The table lists the defect formation energy, outward shift of the neighbours and maximum shift of a host atom of 11 point defects in crystals that contain titanium, calculated with PBEsol in Quantum ESPRESSO.

```
crystal	crystal structure	defect	defect formation energy (eV)	mean outward shift of neighbours (Å)	max. shift of a host atom (Å)
TiB2	P6/mmm	B vacancy, cell of 23 atoms	2.0	0.02	0.03
ZrHf2TiO8	Pm	O vacancy (next to 3 Hf and 1 Zr), cell of 23 atoms	6.3	0.01	0.08
TiWAs2	Imm2	W vacancy, +1% biaxial strain in the (010) plane, cell of 35 atoms	1.5	-0.04	0.10
TiTaC2	P4/mmm	C vacancy (next to 2 Ta and 4 Ti), cell of 31 atoms	0.7	0.11	0.11
ZrTiO4	Pnc2	Ti-on-Zr antisite, cell of 24 atoms	1.3	-0.09	0.15
Mg2Ti3O8	P6_3mc	Mg vacancy (4-fold site), cell of 25 atoms	8.4	0.15	0.18
TiSi	Cmmm	Si-on-Ti antisite, cell of 32 atoms	2.5	-0.02	0.21
Ba2SrTi3O9	P4mm	O vacancy (site 4 of 6), cell of 29 atoms	5.2	0.27	0.27
BaTiO3	Amm2	O vacancy (next to 1 Ti), −1.6% biaxial strain in the (001) plane, cell of 29 atoms	5.3	0.25	0.27
Ti3WO8	Cmmm	O vacancy (site 2 of 3), cell of 23 atoms	5.5	0.34	0.34
HfTiO4	I-4m2	Ti vacancy, cell of 29 atoms	15.7	0.18	0.83
```

The table shows a tendency for the outward shift of the neighbours to increase with the maximum shift of a host atom. The Ti-on-Zr antisite in ZrTiO4 breaks the pattern relative to the B vacancy in TiB2. Its maximum shift of a host atom is larger (0.15 Å against 0.03 Å), and still its outward shift of the neighbours is smaller (-0.09 Å against 0.02 Å). Crystals that contain oxygen (7 of them) reach a mean outward shift of the neighbours of 0.16 Å, against 0.02 Å for the rest.

The defects are neutral, and their energies refer to atoms exchanged with the pure elements.